Product of resistivity and mean free path, volume per atom and Drude plasma energy for a set of crystals of two elements

The table below lists the product of resistivity and mean free path, volume per atom and Drude plasma energy of 11 crystals of two elements, as calculated with PBE in VASP.

| crystal | structure | resistivity × mean free path (×10⁻¹⁶ Ω m²) | volume per atom (Å³) | Drude plasma energy (eV) |
|---|---|---|---|---|
| Li5Mg | P-62m | 11.2 | 20.154 | 5.92 |
| CoRu3 | Cu3Au type | 4.7 | 12.993 | 8.20 |
| PdBi | NiAs type | 10.4 | 23.260 | 6.76 |
| TaAl | P4/mmm | 12.8 | 16.817 | 5.33 |
| ScGa3 | Cu3Au type | 8.8 | 17.528 | 6.94 |
| MnZn3 | Cu3Au type | 8.5 | 13.961 | 6.39 |
| CaGe | Cmcm | 26.7 | 25.132 | 3.13 |
| In3W | Fm-3m | 10.9 | 21.704 | 5.07 |
| TiBe3 | Immm | 8.7 | 10.576 | 5.09 |
| TiGa | P4/mmm | 9.6 | 15.770 | 4.86 |
| TiAg | C2/m | 11.7 | 17.255 | 3.71 |

At the extremes of the table are CaGe, whose volume per atom of 25.132 Å³ is the largest volume per atom listed, and TiBe3, whose volume per atom of 10.576 Å³ is the smallest volume per atom. A larger volume per atom is, for the most part, accompanied by a larger product of resistivity and mean free path.

One departure concerns PdBi and TaAl. With a volume per atom of 23.260 Å³, PdBi exceeds TaAl (16.817 Å³), while its product of resistivity and mean free path, at 10.4 ×10⁻¹⁶ Ω m², is smaller than that of TaAl, at 12.8 ×10⁻¹⁶ Ω m². The mean volume per atom is 14.534 Å³ among the 3 crystals that contain titanium and 18.944 Å³ among those that do not.